For 15 crystals that contain oxygen, we calculated the band gaps with SCAN, running GPAW 26.7.0. Here is what came out. Before these calculations, we relaxed all structures with r2SCAN. The mean atomic mass is given by the formula of each crystal and is not an output of the calculations.

| crystal | structure | mean atomic mass (u) | band gap (eV) |
|---|---|---|---|
| BaCaCoWO6 | F-43m | 51.6 | 0.000 |
| SnO2 | rutile | 50.2 | 1.679 |
| Ge3SnO8 | P2/m | 38.7 | 1.846 |
| Hf2TiO6 | P-3m1 | 55.6 | 2.266 |
| BaO | rock salt | 76.7 | 2.329 |
| LaScAg2O4 | P2/m | 58.0 | 2.797 |
| Ba2HfTiO6 | P4mm | 59.7 | 2.892 |
| ZrTi2GeO8 | Pm | 32.3 | 3.438 |
| YTaSiGeO8 | I-4m2 | 41.5 | 3.857 |
| GaAsO4 | P3_121 | 34.8 | 4.074 |
| Ba2SrHf3O9 | P4/mmm | 69.4 | 4.155 |
| Ga3As2PO12 | C2 | 32.3 | 4.253 |
| KLaZrHfO6 | I-4 | 54.4 | 4.387 |
| LuYO3 | P3m1 | 62.4 | 4.722 |
| CaCO3 | R-3c | 20.0 | 5.753 |

CaCO3 comes out on top for band gap with 5.753 eV, while BaCaCoWO6 sits at the bottom with 0.000 eV. Across these crystals, the band gap does not follow the mean atomic mass in any obvious direction.